# Platinum-doped crystals: distance to the site's neighbours and gap between filled and empty levels

Below are 8 platinum-doped crystals. For each, the distance to the site's neighbours and gap between filled and empty levels are given. The values come from rVV10 calculations in the unnamed plane-wave code.

| crystal | crystal structure | defect | mean distance to neighbours (Å) | gap between filled and empty levels (eV) |
|---|---|---|---|---|
| MoSe2 | P6_3/mmc | Pt-doped, cell of 24 atoms | 2.60 | 0.1 |
| MoS2 | P6_3/mmc | Pt-doped, cell of 24 atoms | 2.48 | 0.3 |
| Sb2S3 | Pnma | Pt-doped, cell of 40 atoms | 2.35 | 0.0 |
| SnS2 | CdI2 type | Pt-doped, cell of 27 atoms | 2.44 | 1.1 |
| HfS2 | CdI2 type | Pt-doped, cell of 27 atoms | 2.48 | 1.0 |
| HfSe2 | CdI2 type | Pt-doped, cell of 27 atoms | 2.62 | 0.5 |
| HgSe | P3_221 | Pt-doped, cell of 24 atoms | 2.52 | 0.1 |
| InSe | R3m | Pt-doped, cell of 28 atoms | 2.54 | 0.0 |

For the 4 crystals that contain sulfur, the gap between filled and empty levels averages 0.6 eV. The remaining crystals average 0.2 eV. The gap between filled and empty levels does not predict the distance to the site's neighbours here. No clear tendency is visible.